Here are 6 crystals that contain silicon, each with its density, volume per atom and formation energy. The numbers come from calculations with r2SCAN+rVV10, run in the unnamed code.

```
crystal             density (g/cm³)  volume per atom (Å³)  formation energy (eV/atom)
Si3SnPbC3 (P3m1)                5.8                 15.99                      0.3761
NbSi2 (P6/mmm)                  5.7                 14.47                     -0.0534
Co3Mo3Si2Ge2 (Pm)               8.0                 13.80                     -0.1001
Ti2CoNi2Si4 (P3m1)              5.2                 13.65                     -0.6177
CoNiIrSi6 (Imm2)                6.6                 13.43                     -0.4633
Co2IrRuSi8 (Pmmm)               6.5                 13.62                     -0.4053
```

Of all the crystals here, Si3SnPbC3 has the largest volume per atom, at 15.99 Å³. CoNiIrSi6 has the smallest, at 13.43 Å³. Look down the table, and a pattern appears. A higher formation energy generally goes with a larger volume per atom. CoNiIrSi6 and Ti2CoNi2Si4 go against this tendency. CoNiIrSi6 has the higher formation energy, -0.4633 eV/atom against -0.6177 eV/atom. Yet its volume per atom is smaller, 13.43 Å³ against 13.65 Å³. A calculation does not prove that a crystal can be made. Some of the crystals here exist only on paper.